# Volume per atom and density of crystals of space group I4/mmm that contain beryllium

I calculated the volume per atom and density of 7 crystals of space group I4/mmm that contain beryllium with PBE, using GPAW 26.7.0, and the values are collected in the table below. Unlike the other columns, the mean atomic mass needs no calculation. The formula determines it.

| crystal | mean atomic mass (u) | volume per atom (Å³) | density (g/cm³) |
|---|---|---|---|
| TiBe12 | 12 | 8.656 | 2.3 |
| VBe12 | 12 | 8.396 | 2.4 |
| MnBe12 | 13 | 8.210 | 2.5 |
| Be12Fe | 13 | 8.106 | 2.6 |
| ZrBe12 | 15 | 9.111 | 2.8 |
| HfBe12 | 22 | 9.033 | 4.1 |
| TaBe12 | 22 | 8.713 | 4.2 |

Of all the crystals here, TaBe12 has the highest density, 4.2 g/cm³, and TiBe12 the lowest density, 2.3 g/cm³. There is a loose tendency for crystals with a higher density to have a higher mean atomic mass too. For reference, density equals the mean atomic mass (in u) divided by the volume per atom (in Å³), multiplied by 1.6605 for g/cm³. The series TiBe12 2.3 g/cm³, ZrBe12 2.8 g/cm³, HfBe12 4.1 g/cm³ shows the density growing steadily as the element moves down the group.